**Films with (100) faces: electron affinity and band gap**

All values in this table were calculated with PBEsol, using VASP 6.6.1. It covers the electron affinity and band gap of 9 films with (100) faces.

| crystal | crystal structure | film | electron affinity (eV) | band gap (eV) |
|---|---|---|---|---|
| CaMnO3(100) | Pnma | 7.9 Å | 5.3 | 0.22 |
| BiSbSe3(100) | Pnma | 11.6 Å | 4.3 | 0.90 |
| AlGa2P3(100) | C2 | 17.3 Å | 4.4 | 1.02 |
| Ga2In3P5(100) | C2 | 18.0 Å | 3.6 | 1.12 |
| Zn3CdHgSe5(100) | Imm2 | 6.2 Å | 4.1 | 1.22 |
| LiGaSeS(100) | Pmn2_1 | 5.8 Å | 4.0 | 1.94 |
| HfTiO4(100) | C2/m | 5.1 Å | 3.3 | 2.68 |
| ZrTiO4(100) | Pmma | 3.9 Å | 4.3 | 2.87 |
| KLaHf2O6(100) | I-42m | 11.4 Å | 2.2 | 3.79 |

The upper end of the electron affinity range was 5.3 eV, for CaMnO3(100). The lower end was 2.2 eV, for KLaHf2O6(100). As a rule, where the band gap was larger, the electron affinity was smaller. Against the tendency, ZrTiO4(100) shows a larger band gap than Ga2In3P5(100) (2.87 eV vs. 1.12 eV), while its electron affinity is larger (4.3 eV vs. 3.6 eV).